**Calculated effective electron mass, transverse speed of sound and longitudinal speed of sound of crystals of space group I-4m2**

15 crystals of space group I-4m2 listed. Their effective electron mass, transverse speed of sound and longitudinal speed of sound were calculated with LDA, run in GPAW.

```json
[
  {"crystal": "AlGa2P2N", "electron mass (mₑ)": 0.16, "transverse speed of sound (km/s)": 3.79, "longitudinal speed of sound (km/s)": 6.94},
  {"crystal": "MgZn2Se3", "electron mass (mₑ)": 0.12, "transverse speed of sound (km/s)": 2.24, "longitudinal speed of sound (km/s)": 4.49},
  {"crystal": "AlIn2AsP2", "electron mass (mₑ)": 0.08, "transverse speed of sound (km/s)": 2.78, "longitudinal speed of sound (km/s)": 5.14},
  {"crystal": "AlGa2SbP2", "electron mass (mₑ)": 0.11, "transverse speed of sound (km/s)": 3.14, "longitudinal speed of sound (km/s)": 5.57},
  {"crystal": "BeCd2Se3", "electron mass (mₑ)": 0.11, "transverse speed of sound (km/s)": 2.01, "longitudinal speed of sound (km/s)": 4.12},
  {"crystal": "ZrGeO4", "electron mass (mₑ)": 0.61, "transverse speed of sound (km/s)": 3.34, "longitudinal speed of sound (km/s)": 7.25},
  {"crystal": "ScTaO4", "electron mass (mₑ)": 0.46, "transverse speed of sound (km/s)": 3.00, "longitudinal speed of sound (km/s)": 6.46},
  {"crystal": "Al2GaAs2P", "electron mass (mₑ)": 0.33, "transverse speed of sound (km/s)": 3.36, "longitudinal speed of sound (km/s)": 5.98},
  {"crystal": "Al3Sb2As", "electron mass (mₑ)": 0.13, "transverse speed of sound (km/s)": 2.82, "longitudinal speed of sound (km/s)": 4.97},
  {"crystal": "Lu2VPO8", "electron mass (mₑ)": 1.61, "transverse speed of sound (km/s)": 3.16, "longitudinal speed of sound (km/s)": 6.20},
  {"crystal": "LaLuV2O8", "electron mass (mₑ)": 1.07, "transverse speed of sound (km/s)": 2.84, "longitudinal speed of sound (km/s)": 5.97},
  {"crystal": "HfGeO4", "electron mass (mₑ)": 0.52, "transverse speed of sound (km/s)": 2.93, "longitudinal speed of sound (km/s)": 6.31},
  {"crystal": "BeCd2Te2S", "electron mass (mₑ)": 0.13, "transverse speed of sound (km/s)": 2.02, "longitudinal speed of sound (km/s)": 3.98},
  {"crystal": "LuYV2O8", "electron mass (mₑ)": 1.02, "transverse speed of sound (km/s)": 3.21, "longitudinal speed of sound (km/s)": 6.48},
  {"crystal": "MgCd2Te2S", "electron mass (mₑ)": 0.12, "transverse speed of sound (km/s)": 1.69, "longitudinal speed of sound (km/s)": 3.69}
]
```

The transverse speed of sound of AlGa2P2N is the highest here, 3.79 km/s. That of MgCd2Te2S is the lowest, 1.69 km/s. Where the longitudinal speed of sound is higher, the transverse speed of sound is mostly higher as well. Compare ScTaO4 and Al2GaAs2P. ScTaO4 has the higher longitudinal speed of sound, 6.46 km/s against 5.98 km/s. But its transverse speed of sound is lower, 3.00 km/s against 3.36 km/s. 3 crystals contain cadmium. Their mean transverse speed of sound is 1.91 km/s. The others average 3.05 km/s.